For this exercise we calculated the volumes per atom of 13 crystals that contain platinum with PET-OMat-S, using UPET, and collected the results in the table. The mean atomic mass is included for comparison. It is taken from the formula and does not depend on the calculations.

\begin{tabular}{lrr}
\hline
crystal & volume per atom (Å³) & mean atomic mass (u) \\
\hline
MnPtTe2 (P-3m1) & 22.231 & 126.3 \\
Pd3Pt5Se8 (P1) & 20.447 & 120.4 \\
YPt2 (cubic Laves) & 18.927 & 159.7 \\
Li2Cd4NiPt (R-3m) & 16.911 & 89.7 \\
Pt3Sn (P6\_3/mmc) & 16.721 & 176.0 \\
Zn4CdAu2Pt (R-3m) & 16.376 & 120.4 \\
MgPt (CsCl type) & 15.863 & 109.7 \\
PdPt3Si4 (Pm) & 15.262 & 100.5 \\
PtIr (R-3m) & 15.023 & 193.7 \\
PtIr6 (R-3m) & 14.664 & 192.6 \\
FeCoPt2 (F-43m) & 14.142 & 126.2 \\
Ni2Pt2SiGe (P-6m2) & 13.292 & 101.4 \\
Fe2CoPt (R3m) & 12.835 & 91.4 \\
\hline
\end{tabular}

For these crystals, the volume per atom and the mean atomic mass appear to vary independently of each other. The volume per atom is largest for MnPtTe2, at 22.231 Å³, and smallest for Fe2CoPt, at 12.835 Å³.